### Films with (110) faces: mean nearest-neighbour distance, minimum direct gap and electron affinity

The following table holds calculated mean nearest-neighbour distance, minimum direct gap and electron affinity for 8 films with (110) faces. We run all calculations with PBE in VASP.

| crystal | crystal structure | film | mean nearest-neighbour distance (Å) | minimum direct gap (eV) | electron affinity (eV) |
|---|---|---|---|---|---|
| Na2Se(110) | antifluorite | 9.7 Å | 2.893 | 2.07 | 2.59 |
| MgZnTe2(110) | Pmc2_1 | 3.9 Å | 2.643 | 2.44 | 3.17 |
| In2AsP(110) | I-42d | 8.6 Å | 2.584 | 0.99 | 4.08 |
| Ga2SbP(110) | – | 9 Å, P at the surface | 2.487 | 0.47 | 4.55 |
| Ga2AsP(110) | Pmc2_1 | 6.9 Å | 2.362 | 1.39 | 3.80 |
| LiCl(110) | rock salt | 3.6 Å | 2.294 | 5.29 | 1.83 |
| ZnSiP2(110) | I-42d | 17.2 Å | 2.277 | 1.15 | 4.60 |
| ScPO4(110) | I4_1/amd | 9.4 Å | 1.654 | 4.11 | 3.75 |

Crystals with a larger electron affinity mostly have a smaller minimum direct gap. Compare ScPO4(110) with Na2Se(110): ScPO4(110) has the larger electron affinity, 3.75 eV against 2.59 eV, while its minimum direct gap of 4.11 eV is larger than the 2.07 eV of Na2Se(110). A mean electron affinity of 4.16 eV holds for the 5 crystals that contain phosphorus, against 2.53 eV for the remaining ones.